### Crystals that contain hafnium and their calculated mean nearest-neighbour distance and density

For 12 crystals that contain hafnium, the table gives the mean nearest-neighbour distance and density as obtained from TM calculations carried out with VASP 6.6.1. The mean atomic mass is simply obtained from the formula, whereas the other values come from the calculations.

| crystal | structure | mean nearest-neighbour distance (Å) | density (g/cm³) | mean atomic mass (u) |
|---|---|---|---|---|
| Hf3GeO8 | Immm | 1.980 | 8.677 | 61.34 |
| Ba2HfTiO6 | P4mm | 2.151 | 7.226 | 59.70 |
| Hf2N2O | I4/mmm | 2.019 | 7.762 | 80.20 |
| Hf3Ta5N8 | Amm2 | 2.213 | 14.801 | 97.02 |
| HfO2 | rutile | 2.081 | 9.347 | 70.16 |
| HfO2 | P4_2/nmc | 2.058 | 10.624 | 70.16 |
| HfTiO4 | I4_1md | 1.978 | 6.983 | 48.39 |
| Hf2InC | R3m | 2.466 | 11.642 | 120.95 |
| Hf2InC | P6_3/mmc | 2.469 | 11.640 | 120.95 |
| HfPd3 | Cu3Au type | 2.802 | 13.287 | 124.44 |
| HfN | rock salt | 2.253 | 13.966 | 96.25 |
| HfInN2 | P4/mmm | 2.295 | 10.838 | 80.33 |

Crystals with a higher density tend to have a higher mean atomic mass as well, although the trend is not without exceptions. HfN and Hf2InC (P6_3/mmc) show that the rule can fail. The density is higher for HfN (13.966 g/cm³) than for Hf2InC (P6_3/mmc) (11.640 g/cm³), whereas the mean atomic mass is lower for HfN (96.25 u) than for Hf2InC (P6_3/mmc) (120.95 u). The volume per atom of Hf2InC (P6_3/mmc) is 17.255 Å³, while that of HfN is 11.443 Å³. This difference is why Hf2InC (P6_3/mmc) ends up less dense than HfN, despite its heavier atoms, since density is the mean atomic mass divided by the volume per atom. Taking the 6 crystals that contain oxygen as one group and the rest as another, the mean density comes to 8.437 g/cm³ and 12.696 g/cm³.